# Summary of mean nearest-neighbour distance, birefringence, maximum zone-centre phonon frequency without LO shift and refractive index across crystals of three elements

Calculated mean nearest-neighbour distance, birefringence, maximum zone-centre phonon frequency without LO shift and refractive index for 10 crystals of three elements are tabulated here. Method: r2SCAN, program: unnamed code.

```
crystal                    mean nearest-neighbour distance (Å)  birefringence, extraordinary less ordinary index  max. phonon at Γ, no LO shift (cm⁻¹)  long-wavelength refractive index
K2Na3I5 (I4/mmm)                                        3.2366                                           -0.0044                                   164                              1.72
Cs2ZrI6 (Fm-3m)                                         3.1652                                            0.0000                                   179                              1.98
RbInS2 (I4/mcm)                                         2.7256                                            0.2813                                   337                              2.09
Mg2SeS (R3m)                                            2.4833                                            0.0085                                   392                              2.00
RbCaF3 (cubic perovskite)                               2.4091                                            0.0000                                   417                              1.44
ScIn3O6 (R3)                                            2.1043                                           -0.0611                                   622                              2.09
KTaO3 (R-3)                                             2.0749                                           -0.2496                                   791                              1.83
LiTaO3 (R-3)                                            1.9537                                           -0.3238                                   793                              1.97
ScI3O9 (P6_3)                                           1.8295                                           -0.1604                                   850                              1.90
TiSiO4 (F-43m)                                          1.6481                                            0.0000                                  1094                              1.57
```

The order by maximum zone-centre phonon frequency without LO shift is the order by mean nearest-neighbour distance turned around, for every crystal in the table. Of the entries, 5 contain oxygen. Their maximum zone-centre phonon frequency without LO shift averages 830 cm⁻¹, that of the others 298 cm⁻¹.